**Computed surface energy and band gap for films with (100) faces that contain hydrogen**

The surface energy and band gap of 7 films with (100) faces that contain hydrogen were computed with PBE. GPAW was used for all runs, and the table shows the results.

<table>
<tr><th>crystal</th><th>crystal structure</th><th>film</th><th>surface energy (J/m²)</th><th>band gap (eV)</th></tr>
<tr><td>ZrCoH3(100)</td><td>Cmcm</td><td>3.5 Å</td><td>1.511</td><td>0.0</td></tr>
<tr><td>InHO2(100)</td><td>Pmn2_1</td><td>11.7 Å</td><td>1.120</td><td>1.5</td></tr>
<tr><td>AlCuH4(100)</td><td>Cmmm</td><td>8.8 Å</td><td>0.903</td><td>0.0</td></tr>
<tr><td>CaMgH4(100)</td><td>P2_1/m</td><td>17.3 Å</td><td>0.699</td><td>2.5</td></tr>
<tr><td>SrCaH4(100)</td><td>Pmn2_1</td><td>5.6 Å</td><td>0.574</td><td>3.2</td></tr>
<tr><td>Na3HF2(100)</td><td>C2/m</td><td>15.1 Å</td><td>0.516</td><td>3.5</td></tr>
<tr><td>BaHCl(100)</td><td>P4/nmm</td><td>8.8 Å</td><td>0.393</td><td>3.7</td></tr>
</table>

As a tendency, the surface energy is lower in crystals whose band gap is larger. Compare InHO2(100) with AlCuH4(100). The band gap is 1.5 eV for InHO2(100) and 0.0 eV for AlCuH4(100). The surface energy is 1.120 J/m² for InHO2(100) and 0.903 J/m² for AlCuH4(100), so it is higher for the crystal with the larger band gap.